Calculated maximum gap near the Fermi level and distance to the site's neighbours of point defects in crystals that contain selenium

The following table covers 11 point defects in crystals that contain selenium. The maximum gap near the Fermi level and distance to the site's neighbours given there were calculated in CP2K 2026.2 with rev-vdW-DF2.

| crystal | crystal structure | defect | max. gap near the Fermi level (eV) | mean distance to neighbours (Å) |
|---|---|---|---|---|
| SiSe2 | Ibam | 6.25% Sn | 1.2 | 2.572 |
| Ga2CdSe4 | I-4 | 10% Si, −0.5% biaxial strain in the (001) plane | 1.2 | 2.336 |
| HfSeS | Cm | 11.1% N | 0.8 | 2.040 |
| InSe | R3m | 7.14% Pd | 0.7 | 2.693 |
| SnSe2 | – | Ga-doped, sheet, cell of 36 atoms | 0.6 | 2.674 |
| Se | P3_121 | S-doped, cell of 27 atoms | 0.6 | 2.302 |
| Mo4Se7S | R3m | I-doped, cell of 24 atoms | 0.6 | 2.844 |
| Ge3SnSe3S | Pm | 8.33% Sb | 0.5 | 2.790 |
| Mo4TeSe3S4 | Pm | 12.5% Nb | 0.5 | 2.486 |
| In2TeSe | R3m | Bi-doped, cell of 28 atoms | 0.3 | 2.927 |
| Pb5Se4S | Immm | 12.5% P | 0.2 | 2.976 |

The maximum gap near the Fermi level and the distance to the site's neighbours tend to move in opposite directions: crystals with a larger maximum gap near the Fermi level mostly show a smaller distance to the site's neighbours. An exception can be seen in SiSe2 with 6.25% Sn, whose maximum gap near the Fermi level (1.2 eV) is larger than that of S-doped Se (0.6 eV), while its distance to the site's neighbours (2.572 Å) is larger than that of S-doped Se (2.302 Å). The distance to the site's neighbours ranges from 2.040 Å for HfSeS with 11.1% N to 2.976 Å for Pb5Se4S with 12.5% P.